**Data for crystals of three elements: calculated band gap and formation energy**

The table below lists the band gap and formation energy of 13 crystals of three elements. All values were calculated with vdW-DF in SIESTA.

```
crystal   structure  band gap (eV)  formation energy (eV/atom)
MoSi2C3        P3m1            0.0                       0.048
TaW2Mo         Pmmm            0.0                      -0.111
HgGe2Br6      P-3m1            2.1                      -1.036
Nb4CN3         Cmmm            0.0                      -1.056
CdGe2Br6      P-3m1            2.4                      -1.140
Hf2CN4        P-3m1            2.5                      -1.353
Ge2SnO6          C2            2.1                      -1.444
W3MoO12        Pmmm            0.3                      -2.297
AlInO3         Imma            1.5                      -2.339
TiWO5            Cc            2.2                      -2.706
HfWO5            Cc            2.3                      -2.887
YTaO4          P2/c            4.0                      -3.544
LaScO3       I4/mcm            3.4                      -3.768
```

Broadly, the band gap moves against the formation energy: a higher formation energy mostly goes with a smaller band gap. One exception is CdGe2Br6. Its formation energy is higher than that of AlInO3 (-1.140 eV/atom against -2.339 eV/atom), yet its band gap is larger (2.4 eV against 1.5 eV). Hf2CN4 and TiWO5 likewise go against the tendency. Of the two, Hf2CN4 has the higher formation energy (-1.353 eV/atom, compared with -2.706 eV/atom for TiWO5), and still its band gap of 2.5 eV is larger than the 2.2 eV of TiWO5. For the 7 crystals that contain oxygen, the mean formation energy comes to -2.712 eV/atom. The remaining crystals give a mean of -0.775 eV/atom. Although the formation energy of HgGe2Br6 (-1.036 eV/atom) is close to that of Nb4CN3 (-1.056 eV/atom), their band gaps are well apart, at 2.1 eV and 0.0 eV.